The table below lists the bulk modulus, volume per atom and Young's modulus of 11 crystals of space group P6_3mc. All values were calculated with PBEsol in VASP 6.6.1.

| crystal | bulk modulus (GPa) | volume per atom (Å³) | Young's modulus (GPa) |
|---|---|---|---|
| NaSnAs | 29 | 27.0 | 44 |
| CdS | 62 | 24.8 | 48 |
| BeAuSb | 72 | 19.6 | 66 |
| AlIn2N3 | 152 | 13.8 | 171 |
| MgHgTe2 | 39 | 34.0 | 33 |
| KSnAs | 28 | 31.0 | 42 |
| NaHgP | 33 | 25.3 | 34 |
| RbSnAs | 27 | 32.8 | 41 |
| CaAlSbO | 57 | 21.3 | 83 |
| CsSnAs | 27 | 34.9 | 40 |
| KSnP | 31 | 28.8 | 50 |

Of the crystals in the table, 5 contain tin. Their mean bulk modulus is 28 GPa, while the others average 69 GPa. Crystals with a larger volume per atom mostly have a lower bulk modulus, though this is a tendency and not a strict rule. The trend does not hold for MgHgTe2 and NaSnAs. The volume per atom is 34.0 Å³ for MgHgTe2 and 27.0 Å³ for NaSnAs, while the bulk modulus is 39 GPa and 29 GPa respectively, so the bulk modulus of MgHgTe2 is higher.